## Table: bulk modulus, Young's modulus and Debye temperature of crystals that contain oxygen

The table below lists the bulk modulus, Young's modulus and Debye temperature of 18 crystals that contain oxygen, all calculated with PBEsol+D3 in SIESTA.

| crystal | structure | bulk modulus (GPa) | Young's modulus (GPa) | elastic Debye temperature (K) |
|---|---|---|---|---|
| KBiO3 | R-3 | 58.1 | 63 | 263.72 |
| K2BiSbO6 | R3 | 64.3 | 72 | 304.41 |
| ZnO | P4_2/mnm | 141.3 | 80 | 331.42 |
| NaClO3 | P2_1/m | 36.0 | 44 | 352.56 |
| Zn4S3O | P-43m | 105.3 | 92 | 355.87 |
| Ca6Si2SO | C2/m | 53.1 | 63 | 364.82 |
| Zn4SO3 | P-43m | 136.5 | 108 | 385.91 |
| ZnO | wurtzite | 168.7 | 117 | 401.15 |
| ZnIn2O4 | spinel | 155.3 | 158 | 426.02 |
| ZnIn2SnO6 | R3 | 161.2 | 163 | 430.15 |
| LiInO2 | R-3m | 103.0 | 140 | 456.58 |
| MgGaInO4 | R3m | 154.2 | 153 | 474.11 |
| AlGaIn2O6 | P-6m2 | 185.6 | 209 | 531.31 |
| MgO | zinc blende | 118.9 | 107 | 550.97 |
| ZnGa2O4 | spinel | 194.8 | 214 | 554.86 |
| ZnO | rock salt | 205.4 | 233 | 555.12 |
| AlCuO2 | R-3m | 181.9 | 191 | 580.47 |
| Mg4SeO3 | Pm-3m | 108.8 | 198 | 668.41 |

Mg4SeO3 came out with the highest Debye temperature (668.41 K), while KBiO3 had the lowest Debye temperature (263.72 K). Crystals with a higher Young's modulus mostly had a higher Debye temperature as well.

ZnIn2O4 and MgO were one exception. Although ZnIn2O4 had the higher Young's modulus (158 GPa, against 107 GPa for MgO), its Debye temperature of 426.02 K was lower than the 550.97 K of MgO. The Debye temperature of Zn4SO3 (385.91 K) differed clearly from that of MgO (550.97 K), even though their Young's modulus was nearly equal (108 GPa and 107 GPa).